**Mean nearest-neighbour distance and density of states near the Fermi level of crystals that contain niobium**

We calculated mean nearest-neighbour distance and density of states near the Fermi level for 11 crystals that contain niobium with PBEsol, running GPAW 26.7.0. The values follow.

```
crystal,mean nearest-neighbour distance (Å),DOS within 0.2 eV of the Fermi level (states/eV per atom)
TaNb3N4 (P-6m2),2.19,0.193
BaZrNbPbO6 (F-43m),2.20,0.315
HfNbCl6 (Fm-3m),2.42,0.655
TaNb2PdSi4 (Pm),2.54,0.421
NbWSiGe (Pmm2),2.56,0.508
Nb2MoSi5Ge (Cm),2.64,0.270
NbAl2Co (P4/mmm),2.71,0.772
TaNbW2 (C2/m),2.77,0.679
YNbMo4 (F-43m),2.82,0.551
Nb3Ge (Cu3Au type),2.86,0.894
YNb (Cm),2.87,1.323
```

The mean nearest-neighbour distance is largest for YNb and smallest for TaNb3N4. Where the density of states near the Fermi level is higher, the mean nearest-neighbour distance is mostly larger too. HfNbCl6 and Nb2MoSi5Ge go against this tendency. The density of states near the Fermi level of HfNbCl6 is 0.655 states/eV per atom and that of Nb2MoSi5Ge is 0.270 states/eV per atom, but the mean nearest-neighbour distance of HfNbCl6, 2.42 Å, is smaller than that of Nb2MoSi5Ge, 2.64 Å.